For 8 point defects in crystals that contain selenium, the defect formation energy and gap between filled and empty levels come from calculations with PBE+D3(BJ) in Quantum ESPRESSO 7.5. The table collects them.

```
crystal,crystal structure,defect,defect formation energy (eV),gap between filled and empty levels (eV)
Se,P3_121,"F interstitial, cell of 28 atoms",-0.6,0.00
GaIn3Te2Se2,P3m1,"Te vacancy (site 1 of 2), cell of 31 atoms",1.6,0.16
Bi2Te2Se,R3m,"Te-on-Se antisite, cell of 35 atoms",0.3,0.34
Bi2Sb2Te3Se3,R3m,"Te vacancy (site 3 of 3), cell of 29 atoms",1.8,0.40
BiSbTe2Se,Cm,"Sb vacancy (next to 4 Se and 2 Te), cell of 29 atoms",1.8,0.00
SnSeS,P3m1,"Se-on-Sn antisite (next to 6 Se), cell of 36 atoms",1.4,0.63
Sb4Te3Se3,C2/m,"Sb vacancy (next to 2 Se and 4 Te), cell of 29 atoms",1.5,0.00
SnSe2,P6_3mc,"H interstitial, −3% biaxial strain in the (0001) plane, cell of 25 atoms",0.6,0.00
```

The 3 crystals that contain antimony have a mean defect formation energy of 1.7 eV. The others have a mean of 0.7 eV. The data give no clear trend between the defect formation energy and the gap between filled and empty levels.

The defect energies are for neutral defects. Atoms are exchanged with the pure elements.